# Crystals that contain gallium compared by effective hole mass, minimum direct gap and volume per atom

This entry covers 9 crystals that contain gallium. Their effective hole mass, minimum direct gap and volume per atom come from LDA calculations run in VASP. The mean atomic mass in the table is not a calculated result. It follows directly from the formula.

| crystal | hole mass (mₑ) | mean atomic mass (u) | minimum direct gap (eV) | volume per atom (Å³) |
|---|---|---|---|---|
| GaIn2N3 (I4/mmm) | 0.885 | 56.9 | 1.257 | 11.367 |
| Sc2GaInO6 (P-3m1) | 0.701 | 37.0 | 2.285 | 11.850 |
| Ba3TaGa3Si2O14 (P321) | 2.961 | 47.1 | 4.020 | 13.846 |
| TaGaO4 (P1) | 1.923 | 52.4 | 3.982 | 13.881 |
| AlGa4P5 (R3m) | 0.231 | 46.1 | 1.742 | 19.741 |
| Al2GaP3 (P3m1) | 0.285 | 36.1 | 2.033 | 19.991 |
| GaAlAs2 (P-4m2) | 0.160 | 61.6 | 1.049 | 22.302 |
| Al3Ga2As5 (R3m) | 0.164 | 59.5 | 1.082 | 22.332 |
| Al7GaAs8 (Pm) | 0.212 | 53.6 | 1.303 | 22.446 |

Al7GaAs8 has the largest volume per atom in the table, at 22.446 Å³, and GaIn2N3 the smallest, at 11.367 Å³. Crystals with a larger volume per atom mostly have a smaller effective hole mass. Ba3TaGa3Si2O14 does not fit this tendency. Its volume per atom is larger than that of GaIn2N3 (13.846 Å³ against 11.367 Å³), yet its effective hole mass is larger (2.961 mₑ against 0.885 mₑ). The same break in the trend shows up for TaGaO4 and Sc2GaInO6. Although TaGaO4 has the larger volume per atom of the two (13.881 Å³ versus 11.850 Å³), its effective hole mass (1.923 mₑ) is larger than that of Sc2GaInO6 (0.701 mₑ). The 5 crystals that contain aluminium have a mean volume per atom of 21.362 Å³, the others one of 12.736 Å³.

LDA usually gives volumes slightly smaller than measured, and so densities slightly too high.